A table of density of states near the Fermi level, formation energy and mean nearest-neighbour distance for crystals of space group Imm2

The table below lists the density of states near the Fermi level, formation energy and mean nearest-neighbour distance of 10 crystals of space group Imm2, and every value in it was calculated with PBE+D3 in CP2K.

| crystal | DOS within 0.2 eV of the Fermi level (states/eV per atom) | formation energy (eV/atom) | mean nearest-neighbour distance (Å) |
|---|---|---|---|
| In2B3P5 | 0.02 | -0.09 | 2.108 |
| In2B3As5 | 0.03 | 0.14 | 2.220 |
| Si2Ge3C | 0.07 | 0.35 | 2.224 |
| GeSn3C2 | 0.08 | 0.79 | 2.289 |
| Si3GeC2 | 0.13 | 0.14 | 1.990 |
| Al2Ga3Sb3N2 | 0.15 | -0.13 | 2.179 |
| GePb3C2 | 0.16 | 1.18 | 2.397 |
| SrAl2In2 | 0.26 | -0.25 | 2.889 |
| CaAl2In2 | 0.29 | -0.18 | 2.837 |
| In2AuSb3 | 0.44 | 0.04 | 2.738 |

Of all the crystals listed, In2AuSb3 has the highest density of states near the Fermi level (0.44 states/eV per atom) and In2B3P5 the lowest (0.02 states/eV per atom). As a rule of thumb for this table, a larger mean nearest-neighbour distance mostly comes with a higher density of states near the Fermi level, even if not every pair of crystals follows it. Not every pair follows the trend, however. In2B3As5 has a larger mean nearest-neighbour distance than Si3GeC2, with 2.220 Å compared with 1.990 Å, but its density of states near the Fermi level of 0.03 states/eV per atom is lower than the 0.13 states/eV per atom of Si3GeC2.